The energy above the bulk and mean nearest-neighbour distance reported here for 10 sheets that contain sulfur are calculated values. I obtained them with PET-OMat-S+D3(BJ), as implemented in UPET, and list them in the table.

```
crystal,form,energy above the bulk (J/m²),mean nearest-neighbour distance (Å)
In2S3,single layer,0.34,2.5840
Sn4TeS7,single layer,0.31,2.6119
GeS2,2 layers,0.34,2.2468
GaIn5Se4S2,single layer,0.30,2.5530
TiSn2S6,single layer,0.35,2.5037
Ga3SeS2,single layer,0.28,2.3699
GaInS2,4 layers,0.32,2.4458
WMoSe3S,2 layers,0.56,2.4691
ZrHfS4,3 layers,0.44,2.5417
GaS,2 layers,0.30,2.3451
```

I find the largest mean nearest-neighbour distance for Sn4TeS7 (2.6119 Å) and the smallest mean nearest-neighbour distance for GeS2 (2.2468 Å). The energies above the bulk and mean nearest-neighbour distances in the table do not vary together in any evident manner. The crystals GaIn5Se4S2 and ZrHfS4 have nearly the same mean nearest-neighbour distance, 2.5530 Å and 2.5417 Å, yet their energies above the bulk differ clearly, 0.30 J/m² against 0.44 J/m².